Calculations with PET-OMat-S, performed in UPET, provide the density and lattice parameter a of 12 crystals with the fluorite structure, which are shown in the table. While the other quantities were calculated, the mean atomic mass is obtained simply from the formula.

```
crystal  density (g/cm³)  a (Å)  mean atomic mass (u)
MgH2               1.655  4.727                  8.77
TiO2               4.688  4.837                 26.62
TiCl2              3.214  6.261                 39.59
SrF2               4.135  5.866                 41.87
SrCl2              3.011  7.046                 52.84
ZrCl2              4.068  6.421                 54.04
CaBr2              3.589  7.179                 66.63
TiBr2              4.635  6.676                 69.22
HfS2               6.661  6.231                 80.87
SrBr2              3.959  7.460                 82.48
SrI2               4.310  8.073                113.81
AuSb2              9.021  6.871                146.83
```

Of all the entries, MgH2 shows the smallest lattice parameter a and SrI2 the largest, with values of 4.727 Å and 8.073 Å respectively. The mean atomic mass and the lattice parameter a tend to rise together: most crystals with a higher mean atomic mass also have a larger lattice parameter a. A case that does not fit is that of HfS2 and SrCl2. The mean atomic mass is 80.87 u for HfS2 and 52.84 u for SrCl2, and the lattice parameter a is 6.231 Å and 7.046 Å, so the crystal with the higher mean atomic mass here has the smaller lattice parameter a. AuSb2 also departs from the tendency. Its mean atomic mass of 146.83 u is higher than the 66.63 u of CaBr2, yet its lattice parameter a, 6.871 Å, is smaller than that of CaBr2, which is 7.179 Å. The lattice parameter a increases steadily along the series SrF2 5.866 Å, SrCl2 7.046 Å, SrBr2 7.460 Å, SrI2 8.073 Å, in which one element is replaced by the next one down its group. The 4 crystals that contain strontium have a mean lattice parameter a of 7.111 Å, compared with 6.150 Å for the others.